# Computed work function and density of states near the Fermi level of films with (010) faces that contain nickel

PBE calculations in VASP 6.6.1 gave the work function and density of states near the Fermi level listed here for 15 films with (010) faces that contain nickel. Before these calculations, the structures had been relaxed with PBEsol.

```
crystal          crystal structure                     film  work function (eV)  DOS within 0.2 eV of the Fermi level (states/eV per atom)
CoNiPt(010)                   Imm2                    8.9 Å                 4.9                                                      1.269
NiAs(010)                   Cmc2_1                   16.2 Å                 4.8                                                      0.501
NiAs2(010)                    Pnnm                   11.5 Å                 4.8                                                      0.487
NiPtSi2(010)                Pmc2_1                    5.8 Å                 4.7                                                      0.630
CoNiSiGe(010)               Pmn2_1                    5.3 Å                 4.7                                                      1.044
FeCoNi(010)                   Imm2                    7.0 Å                 4.6                                                      1.176
NiPdSiGe(010)               P2_1/m                    6.9 Å                 4.6                                                      0.477
CoNi2IrSi4(010)                  –  12 Å, Ir at the surface                 4.6                                                      0.438
VNi2(010)                     Immm                    8.8 Å                 4.5                                                      1.265
HfNiSiGe(010)               P2_1/m                    3.7 Å                 4.4                                                      0.758
NiPdSi2(010)                Pmc2_1                   11.7 Å                 4.3                                                      0.457
CoNi2RuSi4(010)                  –  12 Å, Ru at the surface                 4.3                                                      0.381
CoNiSi2(010)                     –  12 Å, Co at the surface                 4.2                                                      0.500
FeNiB(010)                       –   8 Å, Fe at the surface                 3.9                                                      0.783
YNi(010)                      Pnma                    6.1 Å                 3.5                                                      0.657
```

The work function ranged from 3.5 eV for YNi(010) to 4.9 eV for CoNiPt(010). No clear relation between density of states near the Fermi level and work function was found in this table.